Computed transverse speed of sound and formation energy for crystals that contain germanium

For 13 crystals that contain germanium I have computed the transverse speed of sound and formation energy with MACE-MPA-0, using MACE. The results are collected in the table below.

```
crystal              transverse speed of sound (km/s)  formation energy (eV/atom)
MgGeN2 (I-42d)                                  4.304                      -0.616
Sc2TiGeO7 (Cm)                                  3.724                      -3.092
Ba3Al3Si2Ge (R32)                               2.744                      -0.422
Li4ZnGeO4 (C2/m)                                3.266                      -1.550
Ge2N2O (Cmc2_1)                                 3.373                      -0.637
SiGeN2O (P2_1)                                  4.359                      -1.188
NiPdGe (P-62m)                                  1.727                      -0.334
HfSiGe2O8 (Cmmm)                                4.487                      -2.433
YRe2GeC (Cmcm)                                  2.017                      -0.337
ZrHfCo4Si3Ge (Amm2)                             3.381                      -0.702
NbMo2Si5Ge (Cm)                                 4.759                      -0.428
Ge4TeSeS2 (C2/m)                                2.434                      -0.157
YTaSiGe (Pc)                                    2.934                      -0.463
```

On the whole, crystals with a higher formation energy have a lower transverse speed of sound, although there are exceptions. A counterexample: NbMo2Si5Ge (formation energy -0.428 eV/atom, transverse speed of sound 4.759 km/s) and Li4ZnGeO4 (formation energy -1.550 eV/atom, transverse speed of sound 3.266 km/s). The formation energy of NbMo2Si5Ge is higher, yet its transverse speed of sound is higher.